### Table: density and volume per atom of crystals of space group Pm

The table below lists the density and volume per atom of 8 crystals of space group Pm, calculated with PBE in VASP. No calculation was needed for the mean atomic mass, which is obtained from the formula.

| crystal | density (g/cm³) | mean atomic mass (u) | volume per atom (Å³) |
|---|---|---|---|
| NaScBi2Sb2 | 7.16 | 121.6 | 28.21 |
| ScBiSb2Te3Se3 | 5.79 | 111.7 | 32.02 |
| Zn3HgTeSe2S | 5.73 | 89.3 | 25.86 |
| HfMoS5 | 4.26 | 62.1 | 24.23 |
| Co3Ni5Si3Ge5 | 7.34 | 57.4 | 12.97 |
| Ge3P2N2 | 4.44 | 44.0 | 16.46 |
| WSiO5 | 4.94 | 41.7 | 14.03 |
| Mg3Zn5S8 | 3.06 | 41.0 | 22.28 |

The volume per atom ranges from 12.97 Å³ for Co3Ni5Si3Ge5 to 32.02 Å³ for ScBiSb2Te3Se3. The volume per atom and the mean atomic mass broadly move together. A crystal with a larger volume per atom will usually have a higher mean atomic mass, though not always. The trend does not hold everywhere. Compare Mg3Zn5S8 and Co3Ni5Si3Ge5, with a volume per atom of 22.28 Å³ and 12.97 Å³ respectively. Although Mg3Zn5S8 has the larger volume per atom, its mean atomic mass of 41.0 u is lower than the 57.4 u found for Co3Ni5Si3Ge5.